### Results for cadmium-doped crystals: density of states near the Fermi level and substitution energy

Below are 13 cadmium-doped crystals with their density of states near the Fermi level and substitution energy, as calculated in GPAW with r2SCAN.

| crystal | crystal structure | defect | DOS within 0.4 eV of the Fermi level (states/eV per atom) | substitution energy (eV) |
|---|---|---|---|---|
| InIr3 | Cu3Au type | Cd-doped, cell of 32 atoms | 0.94 | 0.8 |
| TaNbGa6 | P4/mmm | Cd-doped, cell of 32 atoms | 0.18 | 1.0 |
| TiAl6Mo | C2/m | Cd-doped, cell of 24 atoms | 0.28 | 1.1 |
| AlInSbP | P3m1 | Cd-doped, cell of 36 atoms | 0.10 | 0.2 |
| TlCu2Te2 | I4/mmm | Cd-doped, cell of 25 atoms | 0.35 | −0.2 |
| MgCuSn | half-Heusler | Cd-doped, cell of 24 atoms | 0.31 | 0.6 |
| Li8AlGa3Rh4 | P-43m | Cd-doped, cell of 32 atoms | 0.31 | 1.0 |
| Li2CuP | P6_3/mmc | Cd-doped, cell of 32 atoms | 0.08 | 2.0 |
| Mg2Sc | P6_3/mmc | Cd-doped, cell of 24 atoms | 0.96 | −0.3 |
| Al5Mo | P6_322 | Cd-doped, cell of 36 atoms | 0.22 | 1.5 |
| Al2GaInSb4 | P222 | Cd-doped, cell of 32 atoms | 0.34 | −0.3 |
| GaInTe2 | R-3m | Cd-doped, cell of 28 atoms | 0.39 | −0.1 |
| Al10WMo | P312 | Cd-doped, cell of 36 atoms | 0.20 | 1.6 |

Averaged over the 3 crystals that contain molybdenum, the substitution energy is 1.4 eV. For the rest it is 0.5 eV. On the whole, the density of states near the Fermi level and the substitution energy move in opposite directions: a higher density of states near the Fermi level tends to come with a lower substitution energy. Cd-doped TiAl6Mo and Cd-doped AlInSbP do not follow this. The density of states near the Fermi level of Cd-doped TiAl6Mo is higher (0.28 states/eV per atom versus 0.10 states/eV per atom), but its substitution energy of 1.1 eV is higher than the 0.2 eV of Cd-doped AlInSbP. Cd-doped InIr3 and Cd-doped Al2GaInSb4 are a further case. With a density of states near the Fermi level of 0.94 states/eV per atom against 0.34 states/eV per atom, Cd-doped InIr3 has the higher density of states near the Fermi level, and still its substitution energy is higher: 0.8 eV for Cd-doped InIr3, −0.3 eV for Cd-doped Al2GaInSb4.

The defect energies refer to neutral defects, with atoms taken from or given to the pure elements.